Listed in this table are 6 point defects in crystals that contain tellurium, together with their density of states near the Fermi level, defect formation energy and maximum shift of a host atom. All values were calculated with r2SCAN+rVV10 using VASP.

```
crystal      crystal structure                                             defect  DOS within 0.4 eV of the Fermi level (states/eV per atom)  defect formation energy (eV)  max. shift of a host atom (Å)
ZrMoTe2Se2                  Pm                       Mo vacancy, cell of 23 atoms                                                      0.579                          3.32                          0.355
PtTe                      R-3m                   O interstitial, cell of 29 atoms                                                      0.412                         -0.38                          0.330
NbMoTe2Se2               P-6m2                       Nb vacancy, cell of 23 atoms                                                      0.495                          4.69                          0.100
TiMoTe4                  P-6m2                  Li interstitial, cell of 25 atoms                                                      0.358                         -1.25                          0.097
Pt3Te2Se2S2               P3m1  Pt-on-Te antisite (site 2 of 2), cell of 36 atoms                                                      0.244                          1.10                          0.253
TaWTeS3                   P3m1                       Te vacancy, cell of 23 atoms                                                      0.397                          2.13                          0.113
```

- Of the crystals in the table, the Mo vacancy in ZrMoTe2Se2 has the highest density of states near the Fermi level, at 0.579 states/eV per atom, and the Pt-on-Te antisite in Pt3Te2Se2S2 the lowest, at 0.244 states/eV per atom.
- The defect formation energy generally increases with the density of states near the Fermi level. Where the density of states near the Fermi level is higher, the defect formation energy is for the most part higher too.
- The tendency does not hold for the Mo vacancy in ZrMoTe2Se2 and the Nb vacancy in NbMoTe2Se2. With a density of states near the Fermi level of 0.579 states/eV per atom, the Mo vacancy in ZrMoTe2Se2 lies above the Nb vacancy in NbMoTe2Se2 at 0.495 states/eV per atom, yet the defect formation energy of the Mo vacancy in ZrMoTe2Se2 is lower, with 3.32 eV against 4.69 eV.
- The mean density of states near the Fermi level is 0.477 states/eV per atom for the 3 crystals that contain molybdenum, as against 0.351 states/eV per atom for the rest of the table.

The defects are neutral, and their energies refer to atoms exchanged with the pure elements.